We ran PBEsol calculations in Quantum ESPRESSO 7.5 on 10 crystals that contain chlorine, and the table shows the resulting Grüneisen parameter, electronic permittivity and Poisson's ratio.

```json
[
  {"crystal": "AgCl", "structure": "rock salt", "Grüneisen parameter at 300 K": 2.27, "electronic relative permittivity": 5.497, "Poisson's ratio": 0.4341},
  {"crystal": "CdCl2", "structure": "Pnnm", "Grüneisen parameter at 300 K": 1.30, "electronic relative permittivity": 3.918, "Poisson's ratio": 0.3217},
  {"crystal": "CsCdCl3", "structure": "cubic perovskite", "Grüneisen parameter at 300 K": 1.65, "electronic relative permittivity": 3.594, "Poisson's ratio": 0.3036},
  {"crystal": "Li4BrCl3", "structure": "Pm-3m", "Grüneisen parameter at 300 K": 2.08, "electronic relative permittivity": 3.186, "Poisson's ratio": 0.2270},
  {"crystal": "CaCl2", "structure": "Pnnm", "Grüneisen parameter at 300 K": 1.02, "electronic relative permittivity": 2.854, "Poisson's ratio": 0.2619},
  {"crystal": "RbCl", "structure": "CsCl type", "Grüneisen parameter at 300 K": 2.23, "electronic relative permittivity": 2.755, "Poisson's ratio": 0.2588},
  {"crystal": "Na2BrCl", "structure": "P4/mmm", "Grüneisen parameter at 300 K": 1.73, "electronic relative permittivity": 2.747, "Poisson's ratio": 0.2628},
  {"crystal": "K4H3Cl", "structure": "Pm-3m", "Grüneisen parameter at 300 K": 1.34, "electronic relative permittivity": 2.698, "Poisson's ratio": 0.2356},
  {"crystal": "NaCl", "structure": "rock salt", "Grüneisen parameter at 300 K": 1.64, "electronic relative permittivity": 2.570, "Poisson's ratio": 0.2576},
  {"crystal": "CsRbCl2", "structure": "P4/mmm", "Grüneisen parameter at 300 K": 1.68, "electronic relative permittivity": 2.444, "Poisson's ratio": 0.2959}
]
```

AgCl shows the largest Grüneisen parameter in this set, 2.27, and CaCl2 the smallest, 1.02. The Grüneisen parameter does not follow the electronic permittivity in any recognisable pattern across this set.